The table lists the longitudinal speed of sound and bulk modulus of 9 crystals that contain molybdenum, calculated with EAM in LAMMPS. The mean atomic mass listed in the table is obtained from the formula and does not depend on the calculations.

| crystal | mean atomic mass (u) | longitudinal speed of sound (km/s) | bulk modulus (GPa) |
|---|---|---|---|
| TaWMo2 (P2/m) | 139 | 5.39 | 260.89 |
| TiTaAlMo (F-43m) | 88 | 4.77 | 134.88 |
| TiTaMo4 (Cmmm) | 102 | 5.80 | 221.35 |
| TiTaMo2 (Pmmm) | 105 | 5.47 | 202.12 |
| TaW5Mo2 (Pm) | 162 | 5.27 | 283.41 |
| TaMo2 (CdI2 type) | 124 | 5.50 | 245.15 |
| TiMo3 (Cmmm) | 84 | 6.21 | 209.11 |
| TaW4Mo3 (Pm) | 151 | 5.29 | 261.68 |
| TaCo3Ni3Mo (Pm) | 79 | 4.24 | 134.26 |

A higher mean atomic mass is, for most entries, accompanied by a higher bulk modulus. TiTaAlMo and TiMo3 run counter to this tendency. With 88 u, TiTaAlMo has a higher mean atomic mass than TiMo3 with 84 u, but a lower bulk modulus: 134.88 GPa compared with 209.11 GPa. Averaged over the 3 crystals that contain tungsten, the bulk modulus is 268.66 GPa. For the remaining crystals the mean is 191.15 GPa.